What follows is a table of 8 crystals of four elements together with their density, minimum optical phonon frequency, formation energy and volume per atom. The values are not measured but calculated, using SevenNet-0+D3(BJ) as implemented in SevenNet.

| crystal | structure | density (g/cm³) | min. optical phonon at Γ (cm⁻¹) | formation energy (eV/atom) | volume per atom (Å³) |
|---|---|---|---|---|---|
| InCdBiTe | R3m | 6.377 | 28.80 | −0.1313 | 36.70 |
| Hg3PIO4 | P2_13 | 8.700 | 16.90 | −1.1571 | 17.47 |
| SrCa2SnF8 | P4mm | 3.957 | −115.13 | −3.3136 | 15.33 |
| Zr2TiPb3O9 | Pm | 7.719 | −72.66 | −2.4672 | 14.28 |
| HfTiPb2O6 | P2_1/c | 9.368 | −175.62 | −2.5254 | 13.06 |
| YScAl2O6 | P2_1/c | 4.118 | −63.57 | −3.2123 | 11.44 |
| Zr2HfSiO8 | Pmm2 | 6.710 | −264.49 | −3.0219 | 10.66 |
| LaScAl2O6 | I-42m | 5.448 | −185.30 | −3.3431 | 10.18 |

A tendency can be seen between the two properties, in that a larger volume per atom usually comes with a higher minimum optical phonon frequency. A departure from this tendency is seen for SrCa2SnF8 and YScAl2O6. Of the two, SrCa2SnF8 has the larger volume per atom, 15.33 Å³ compared with 11.44 Å³, whereas its minimum optical phonon frequency, −115.13 cm⁻¹, is lower than the −63.57 cm⁻¹ of YScAl2O6. Of the crystals listed, InCdBiTe has the largest volume per atom, 36.70 Å³, and LaScAl2O6 the smallest, at 10.18 Å³.

As the table of phonon frequencies is read, it should be kept in mind that a negative number represents an imaginary frequency, which in turn means that the structure cannot be stable in this form.